Results for crystals that contain thallium: shear modulus, band gap, volume per atom and longitudinal speed of sound

Calculations with PBE in Quantum ESPRESSO gave the shear modulus, band gap, volume per atom and longitudinal speed of sound listed here for 9 crystals that contain thallium.

| crystal | shear modulus (GPa) | band gap (eV) | volume per atom (Å³) | longitudinal speed of sound (km/s) |
|---|---|---|---|---|
| MnTlF3 (cubic perovskite) | 23.4 | 1.2 | 15.911 | 3.815 |
| LaTl3 (Cu3Au type) | 19.8 | 0.0 | 29.439 | 2.588 |
| YTl3 (Cu3Au type) | 16.2 | 0.0 | 27.120 | 2.547 |
| TlCl (CsCl type) | 8.0 | 2.2 | 29.515 | 2.219 |
| TlCl (rock salt) | 7.1 | 2.5 | 34.614 | 2.202 |
| TlBr (rock salt) | 6.5 | 2.3 | 38.524 | 2.033 |
| TiTl2F6 (P-3m1) | 5.0 | 4.2 | 17.480 | 2.207 |
| Tl2SiF6 (Fm-3m) | 4.8 | 5.0 | 18.111 | 2.126 |
| TlCl (zinc blende) | 0.5 | 3.3 | 46.566 | 1.780 |

MnTlF3 had the highest longitudinal speed of sound, 3.815 km/s, and TlCl (zinc blende) the lowest, 1.780 km/s. Crystals with a higher longitudinal speed of sound mostly had a higher shear modulus as well. This did not hold for TiTl2F6 and TlCl (rock salt). TiTl2F6 had a higher longitudinal speed of sound (2.207 km/s, against 2.202 km/s for TlCl (rock salt)), and yet its shear modulus was lower: 5.0 GPa against 7.1 GPa.

Calculated with PBE, band gaps are usually somewhat smaller than in measurements. Densities from PBE are usually slightly too low, since its volumes are slightly larger than measured.